**Formation energy and volume per atom for crystals of three elements**

This table gives the formation energy and volume per atom of 15 crystals of three elements. The values come from rev-vdW-DF2 calculations run in CP2K 2026.2. No calculation was needed for the mean atomic mass. The formula determines it.

```json
[
  {"crystal": "Pd2TeS3", "structure": "Pc", "formation energy (eV/atom)": -0.3250, "mean atomic mass (u)": 73, "volume per atom (Å³)": 20.23},
  {"crystal": "Cd2TeSe", "structure": "P4mm", "formation energy (eV/atom)": -0.3533, "mean atomic mass (u)": 108, "volume per atom (Å³)": 27.74},
  {"crystal": "Hg7Se5S2", "structure": "R3m", "formation energy (eV/atom)": -0.1601, "mean atomic mass (u)": 133, "volume per atom (Å³)": 29.57},
  {"crystal": "CdSnS2", "structure": "P-6m2", "formation energy (eV/atom)": -0.3910, "mean atomic mass (u)": 74, "volume per atom (Å³)": 31.55},
  {"crystal": "InB3N4", "structure": "P-43m", "formation energy (eV/atom)": -0.3160, "mean atomic mass (u)": 25, "volume per atom (Å³)": 8.21},
  {"crystal": "HfSnTe4", "structure": "P3m1", "formation energy (eV/atom)": -0.4633, "mean atomic mass (u)": 135, "volume per atom (Å³)": 32.92},
  {"crystal": "Bi2Te2S", "structure": "R3m", "formation energy (eV/atom)": -0.3176, "mean atomic mass (u)": 141, "volume per atom (Å³)": 32.27},
  {"crystal": "ZrMoS4", "structure": "P-6m2", "formation energy (eV/atom)": -1.2195, "mean atomic mass (u)": 53, "volume per atom (Å³)": 20.09},
  {"crystal": "Hf4Nb3C7", "structure": "C2/m", "formation energy (eV/atom)": -0.9500, "mean atomic mass (u)": 77, "volume per atom (Å³)": 11.88},
  {"crystal": "Cs3RbF4", "structure": "Im-3m", "formation energy (eV/atom)": -2.6768, "mean atomic mass (u)": 70, "volume per atom (Å³)": 23.14},
  {"crystal": "W3Si4Ge2", "structure": "C2/m", "formation energy (eV/atom)": -0.0592, "mean atomic mass (u)": 90, "volume per atom (Å³)": 14.35},
  {"crystal": "Si6SnC", "structure": "P-42m", "formation energy (eV/atom)": 0.3191, "mean atomic mass (u)": 37, "volume per atom (Å³)": 19.02},
  {"crystal": "ZrPtSe4", "structure": "C2/m", "formation energy (eV/atom)": -0.7874, "mean atomic mass (u)": 100, "volume per atom (Å³)": 23.88},
  {"crystal": "ReMoS4", "structure": "P-3m1", "formation energy (eV/atom)": -0.7379, "mean atomic mass (u)": 68, "volume per atom (Å³)": 17.86},
  {"crystal": "Au6SnSb", "structure": "Pmm2", "formation energy (eV/atom)": 0.0293, "mean atomic mass (u)": 178, "volume per atom (Å³)": 20.31}
]
```

HfSnTe4 has the largest volume per atom, with 32.92 Å³. InB3N4 has the smallest, with 8.21 Å³. In most cases, the crystal with the larger volume per atom also has the higher mean atomic mass. Some pairs break this pattern. Against the trend, the mean atomic mass of CdSnS2 is lower than that of Au6SnSb, at 74 u against 178 u. This holds although the volume per atom of CdSnS2 is larger, at 31.55 Å³ against 20.31 Å³. For the 4 crystals that contain tellurium, the volume per atom averages 28.29 Å³. For all others it averages 19.99 Å³.